Degree of spin polarisation near the Fermi level and maximum atomic spin moment of crystals of two elements, calculated values

For 14 crystals of two elements, we calculated the degree of spin polarisation near the Fermi level and maximum atomic spin moment with SCAN, using VASP 6.6.1. The results are given below. All structures used here were relaxed beforehand with PBEsol. Mean atomic masses are obtained from the formula and are not results of the calculations.

```
crystal           degree of spin polarisation (%)  mean atomic mass (u)  max. spin moment of an atom (μB)
CoMo (R-3m)                                     1                  77.4                             1.605
GdCd (CsCl type)                                1                 134.8                             7.128
Fe3Sn2 (R-3m)                                  15                  81.0                             2.413
GdCu (CsCl type)                               17                 110.4                             6.972
MnW (Cmm2)                                     31                 119.4                             1.989
Fe7Pt (Cmmm)                                   49                  73.2                             2.854
Ni3Ag4 (I4/mmm)                                50                  86.8                             0.685
FeNi (P4/mmm)                                  50                  57.3                             2.851
Co3Cu (P-3m1)                                  53                  60.1                             1.809
CoAg (P4mm)                                    55                  83.4                             2.070
FePt (WC type)                                 59                 125.5                             3.063
Co2Cu (I4/mcm)                                 62                  60.5                             1.927
CoCu (CsCl type)                               65                  61.2                             1.814
SmBi (rock salt)                               73                 179.7                             5.326
```

The maximum atomic spin moment and the degree of spin polarisation near the Fermi level show no clear relation in this set.